Change in volume per atom and distance to the site's neighbours of point defects in crystals that contain indium

The following table contains calculated values: the change in volume per atom and distance to the site's neighbours of 13 point defects in crystals that contain indium, obtained with LDA in SIESTA.

```
crystal,crystal structure,defect,change in volume (%),mean distance to neighbours (Å)
In5BiSb4,R3m,"Cd-doped, cell of 30 atoms",-0.52,2.7687
GaIn3SbP3,Pmm2,16.7% Sn,0.77,2.7159
InSe,R3m,12.5% Au,-1.31,2.5759
NaInSe2,R-3m,14.3% Ti,-1.41,2.6126
Al2In2Sb3P,P3m1,25% Cd,1.12,2.7561
In5AgS8,F-43m,10% Zn,-1.93,2.5097
In5SbAs4,Cm,10% Pb,2.31,2.7796
Al2GaInSb2As2,Pm,"12.5% S, +1.2% biaxial strain in the (001) plane",-0.98,2.5706
InN,zinc blende,"Cd-doped, cell of 32 atoms",0.13,2.2134
GaInSbP,Pmm2,25% Te,1.66,2.7910
InBi,P4/nmm,25% Ge,-2.11,3.4314
GaIn2N3,P3m1,8.33% Pb,1.34,2.2182
In2Au2BiSb,P-4m2,25% Sn,0.83,2.8314
```

The change in volume per atom ranges from -2.11 % for InBi with 25% Ge to 2.31 % for In5SbAs4 with 10% Pb. In this table, the change in volume per atom and the distance to the site's neighbours show no clear relation.